**Lattice parameter a and density of crystals with the zinc-blende structure**

Calculated values of lattice parameter a and density for 8 crystals with the zinc-blende structure follow. Method: LDA. Program: GPAW. The mean atomic mass is taken from the formula, not from any calculation.

```
crystal,a (Å),mean atomic mass (u),density (g/cm³)
CuO,4.407,40,6.2
BeS,4.805,21,2.5
ZrC,4.997,52,5.5
ZnSe,5.554,72,5.6
CdS,5.750,72,5.0
CuI,5.892,95,6.2
CdSe,5.992,96,5.9
SmS,6.293,91,4.9
```

Where the lattice parameter a is larger, the mean atomic mass is mostly higher as well. BeS and CuO run against the tendency. BeS has the larger lattice parameter a, 4.805 Å against 4.407 Å, yet the lower mean atomic mass, 21 u against 40 u. SmS has the largest lattice parameter a in the table (6.293 Å), CuO the smallest lattice parameter a (4.407 Å).